### Notes on crystals that contain oxygen: density and band gap

Each row is one of 8 crystals that contain oxygen. The columns hold the density and band gap. We calculated them in the unnamed plane-wave code with PBEsol.

\begin{tabular}{lrrr}
\hline
crystal & structure & density (g/cm³) & band gap (eV) \\
\hline
ScOF & P2\_1/c & 3.92 & 4.56 \\
LiCrO2 & R-3m & 4.29 & 2.95 \\
SrGeO3 & P-62m & 4.39 & 3.01 \\
LiCoO2 & P6\_3mc & 5.09 & 1.00 \\
Zr3O & P6\_322 & 6.89 & 0.00 \\
SnO & rock salt & 6.99 & 0.56 \\
W3O & Pm-3n & 16.71 & 0.00 \\
W3O & Pmm2 & 16.71 & 0.00 \\
\hline
\end{tabular}

Crystals with a higher density tend to have a smaller band gap. Compare SrGeO3 with LiCrO2. The density is 4.39 g/cm³ for SrGeO3 and 4.29 g/cm³ for LiCrO2. By the tendency, you would expect the opposite of what we find: the band gap of SrGeO3 is larger, 3.01 eV against 2.95 eV.